Crystals of space group I4/mmm and their computed density and mean nearest-neighbour distance

The density and mean nearest-neighbour distance shown in the table for 12 crystals of space group I4/mmm are not measured but computed, using LDA as implemented in SIESTA 5.4.2. The mean atomic mass requires no calculation of the crystal at all, since it follows from the formula.

| crystal | density (g/cm³) | mean atomic mass (u) | mean nearest-neighbour distance (Å) |
|---|---|---|---|
| Mg3Ga2Cl2O5 | 3.96 | 30.3 | 2.12 |
| HgSe | 10.40 | 139.8 | 2.77 |
| Hf2Au | 16.04 | 184.7 | 2.91 |
| Ca3Ga2Cl2O5 | 4.23 | 34.2 | 2.18 |
| Sr3Ga2Cl2O5 | 5.25 | 46.1 | 2.25 |
| Nb4N3 | 8.49 | 59.1 | 2.15 |
| CaCo2Ge2 | 6.60 | 60.6 | 2.44 |
| ZnPb2N2 | 9.77 | 101.6 | 2.04 |
| HfTi3H8 | 6.31 | 27.5 | 1.91 |
| ScPd5I2 | 8.79 | 103.9 | 2.72 |
| C | 3.35 | 12.0 | 1.52 |
| Li3ICl2 | 3.16 | 36.4 | 2.48 |

On the whole, the mean atomic mass and the mean nearest-neighbour distance rise together: where the mean atomic mass is higher, the mean nearest-neighbour distance is mostly larger too, with some exceptions. Compare ZnPb2N2 with Li3ICl2: ZnPb2N2 has the higher mean atomic mass, 101.6 u against 36.4 u, while its mean nearest-neighbour distance of 2.04 Å is smaller than the 2.48 Å of Li3ICl2.

The two ends of the table in mean nearest-neighbour distance are Hf2Au, with 2.91 Å, and C, with 1.52 Å, the former having the largest mean nearest-neighbour distance and the latter the smallest mean nearest-neighbour distance. Along Mg3Ga2Cl2O5 2.12 Å, Ca3Ga2Cl2O5 2.18 Å, Sr3Ga2Cl2O5 2.25 Å, where only one element changes down its group, the mean nearest-neighbour distance increases from each crystal to the next.